Table of films that contain titanium with work function, surface energy and density of states near the Fermi level

The following table holds calculated work function, surface energy and density of states near the Fermi level for 13 films that contain titanium. VASP 6.6.1 was used with PBE for all of them.

| crystal | crystal structure | film | work function (eV) | surface energy (J/m²) | DOS within 0.2 eV of the Fermi level (states/eV per atom) |
|---|---|---|---|---|---|
| TiTa(110) | CsCl type | 6.9 Å | 4.69 | 1.95 | 1.674 |
| TiTaSiGe(100) | Pmn2_1 | 3.5 Å | 4.04 | 1.69 | 1.182 |
| TiAlCu2(110) | P4mm | 4.1 Å | 4.27 | 1.42 | 0.862 |
| Ti3Se4(0001) | P6_3/m | 8.9 Å | 4.48 | 0.76 | 0.849 |
| TiNbN2(11-20) | P-6m2 | 7.4 Å | 3.89 | 2.60 | 0.755 |
| TiAl3(100) | I4/mmm | 7.8 Å | 4.36 | 1.70 | 0.631 |
| TiMoN2(10-10) | P-3m1 | 7.4 Å | 4.22 | 1.96 | 0.594 |
| TiNb3O8(010) | Cmmm | 10.4 Å | 4.07 | 0.56 | 0.592 |
| Zr2TiNbN4(010) | C2/m | 6.3 Å | 3.06 | 2.45 | 0.514 |
| Hf2Ti2CN3(11-20) | R-3m | 6.3 Å | 3.47 | 2.85 | 0.489 |
| ZrTi4N5(001) | Immm | 15.3 Å | 3.01 | 2.56 | 0.459 |
| Ti4CN3(11-20) | R-3m | 7.5 Å | 3.33 | 2.87 | 0.408 |
| HfTiC2(010) | Pmmn | 4.5 Å | 3.42 | 1.73 | 0.155 |

- TiTa(110) has the highest density of states near the Fermi level, with 1.674 states/eV per atom. HfTiC2(010) has the lowest, with 0.155 states/eV per atom.
- The density of states near the Fermi level and the work function tend to rise together. There may be exceptions.
- Compare TiTaSiGe(100) with TiAl3(100). TiTaSiGe(100) has a density of states near the Fermi level of 1.182 states/eV per atom, TiAl3(100) one of 0.631 states/eV per atom. Still, TiTaSiGe(100) has a smaller work function, with 4.04 eV against 4.36 eV.
- 3 crystals in the table contain carbon. Their mean density of states near the Fermi level is 0.351 states/eV per atom. The mean for the others is 0.811 states/eV per atom.